The work function and net spin moment per atom shown here for 10 films that contain cobalt come from PBEsol calculations run in the unnamed plane-wave code.

```
crystal         crystal structure                     film  work function (eV)  net moment per atom (μB)
CoPt(11-20)               WC type                    5.4 Å                 5.0                       1.2
FeCo3(001)                      –  14 Å, Fe at the surface                 4.8                       1.9
FeCo2Ni3(110)                P4mm                    6.9 Å                 4.8                       1.4
Al2Fe3Co5(110)                  –  10 Å, Al at the surface                 4.8                       1.4
TiCo3(111)             Cu3Au type                    4.1 Å                 4.7                       0.7
Mn2CoNiP2(010)             P2_1/m                    3.4 Å                 4.6                       1.2
CoPtGe2(010)                    –   7 Å, Co at the surface                 4.6                       0.1
CoCu3(11-20)                 R-3m                    7.5 Å                 4.5                       0.4
CoCu2Ag(11-20)               P3m1                    7.8 Å                 4.4                       0.4
CaCo2P2(100)               I4/mmm                    3.8 Å                 4.1                       0.0
```

Net spin moment per atom ranges from 0.0 μB for CaCo2P2(100) to 1.9 μB for FeCo3(001). Work function and net spin moment per atom tend to rise together here: a larger net spin moment per atom mostly comes with a larger work function. Compared with CoPt(11-20), FeCo3(001) has the larger net spin moment per atom (1.9 μB against 1.2 μB), yet its work function, at 4.8 eV against 5.0 eV, is smaller.